## Results for crystals of space group R32: band gap and effective electron mass

Below are 7 crystals of space group R32. Their band gap and effective electron mass come from calculations with LDA, run in SIESTA 5.4.2. The atomic positions and cell shapes had already been relaxed with PBE. The present calculations start from those structures. The mean atomic mass is not a calculated result. It follows directly from the formula of each crystal.

| crystal | mean atomic mass (u) | band gap (eV) | electron mass (mₑ) |
|---|---|---|---|
| ScIn3O6 | 48.5 | 1.84 | 0.25 |
| Al3InO6 | 29.2 | 3.37 | 0.35 |
| LiPC2O6 | 15.8 | 2.67 | 2.09 |
| KBe2BCl2O3 | 20.8 | 5.33 | 0.48 |
| ZnSiO3 | 28.3 | 3.15 | 0.32 |
| KBe2BH2O3 | 13.1 | 4.48 | 0.70 |
| SrGeO3 | 41.6 | 1.15 | 0.33 |

- LiPC2O6 has the largest effective electron mass in the table, 2.09 mₑ. At the other end, ScIn3O6 has the smallest effective electron mass, 0.25 mₑ.
- Most crystals with a larger effective electron mass have a lower mean atomic mass. This is a tendency, not a strict rule.
- Not every pair fits. Compare Al3InO6 (effective electron mass 0.35 mₑ, mean atomic mass 29.2 u) with ZnSiO3 (effective electron mass 0.32 mₑ, mean atomic mass 28.3 u). The effective electron mass is larger for Al3InO6, and yet the mean atomic mass is higher.

With LDA, calculated band gaps tend to come out smaller than the measured values.